Results for crystals with the fluorite structure: linear thermal expansion coefficient at 300 K and lattice parameter a

This table gathers calculated values of the linear thermal expansion coefficient at 300 K and lattice parameter a for 10 crystals with the fluorite structure. All of them come from PBEsol calculations run in Quantum ESPRESSO 7.5.

```
crystal,linear thermal expansion at 300 K (×10⁻⁶/K),a (Å)
BaH2,11.20,6.25
SiPb2,13.93,6.98
BaBr2,23.54,7.61
BaCl2,21.88,7.24
PbF2,27.19,5.90
CoSi2,8.05,5.31
NbH2,4.29,4.51
SrH2,12.61,5.79
BaF2,18.38,6.15
ScH2,6.10,4.73
```

Among all entries, PbF2 shows the largest linear thermal expansion coefficient at 300 K and NbH2 the smallest linear thermal expansion coefficient at 300 K, with values of 27.19 ×10⁻⁶/K and 4.29 ×10⁻⁶/K respectively. Comparing the columns shows that a larger linear thermal expansion coefficient at 300 K mostly accompanies a larger lattice parameter a, even if the pattern has exceptions. The tendency does not hold for SiPb2 and PbF2. Here the crystal with the larger lattice parameter a is SiPb2 (6.98 Å against 5.90 Å), but the linear thermal expansion coefficient at 300 K of SiPb2 (13.93 ×10⁻⁶/K) is smaller than that of PbF2 (27.19 ×10⁻⁶/K). The linear thermal expansion coefficient at 300 K grows steadily through the series BaF2 18.38 ×10⁻⁶/K, BaCl2 21.88 ×10⁻⁶/K, BaBr2 23.54 ×10⁻⁶/K, where one element is replaced by the next one down its group. For PbF2 and SrH2, the lattice parameter a is almost equal, at 5.90 Å and 5.79 Å, whereas the linear thermal expansion coefficient at 300 K is clearly different, at 27.19 ×10⁻⁶/K and 12.61 ×10⁻⁶/K.